Table of calculated density of states near the Fermi level and maximum atomic spin moment for point defects in crystals that contain iron

The following table contains 7 point defects in crystals that contain iron. For each, the density of states near the Fermi level and maximum atomic spin moment were computed with LDA in VASP. Prior to these calculations, all structures were relaxed with r2SCAN.

| crystal | crystal structure | defect | DOS within 0.4 eV of the Fermi level (states/eV per atom) | max. spin moment of an atom (μB) |
|---|---|---|---|---|
| Fe5SiB2 | I4/mcm | Ni-doped, cell of 32 atoms | 1.0 | 1.845 |
| ThFe2 | cubic Laves | 25% Hf | 1.4 | 1.753 |
| Fe3Ge | Cu3Au type | Sb-doped, cell of 32 atoms | 1.2 | 2.101 |
| AlFeCo2 | Heusler | Ir-doped, cell of 32 atoms | 0.7 | 2.653 |
| FeNi3 | Cu3Au type | Na-doped, cell of 32 atoms | 1.0 | 2.789 |
| AlFe | CsCl type | Ru-doped, cell of 32 atoms | 1.3 | 0.821 |
| AlFe3 | Fm-3m | Hg-doped, cell of 32 atoms | 1.1 | 2.387 |

As a rule, the crystals whose density of states near the Fermi level is higher are those whose maximum atomic spin moment is smaller. The tendency is not without exceptions. The tendency does not hold for Hg-doped AlFe3 and Ni-doped Fe5SiB2: with 1.1 states/eV per atom the density of states near the Fermi level of Hg-doped AlFe3 is higher than the 1.0 states/eV per atom of Ni-doped Fe5SiB2, while the maximum atomic spin moment of Hg-doped AlFe3, 2.387 μB, is larger than that of Ni-doped Fe5SiB2, 1.845 μB. The largest maximum atomic spin moment in the table belongs to Na-doped FeNi3 (2.789 μB), the smallest to Ru-doped AlFe (0.821 μB).